### Crystals of space group R3m compared by elastic constant C13, maximum zone-centre phonon frequency without LO shift and bulk modulus

We ran MACE-MPA-0 calculations in MACE for 7 crystals of space group R3m, and the table gives their elastic constant C13, maximum zone-centre phonon frequency without LO shift and bulk modulus.

```
crystal     C13 (GPa)  max. phonon at Γ, no LO shift (cm⁻¹)  bulk modulus (GPa)
TaAlWC            116                                513.10                 177
ScTlTeSe           22                                219.14                  34
ZrHfNO            166                                502.31                 219
CoPdRu2Si8        155                                361.24                 156
EuGdO2             49                                332.76                  75
GaBiSbAs           33                                126.26                  39
MgHgS2             35                                312.16                  53
```

There is a tendency for the bulk modulus to be higher in crystals whose elastic constant C13 is higher. CoPdRu2Si8 and TaAlWC go against this. The elastic constant C13 is 155 GPa for CoPdRu2Si8 and 116 GPa for TaAlWC, while the bulk modulus is 156 GPa for CoPdRu2Si8 and 177 GPa for TaAlWC, so CoPdRu2Si8 has the lower bulk modulus despite its higher elastic constant C13. For the bulk modulus, the two ends of the table are ScTlTeSe at 34 GPa and ZrHfNO at 219 GPa.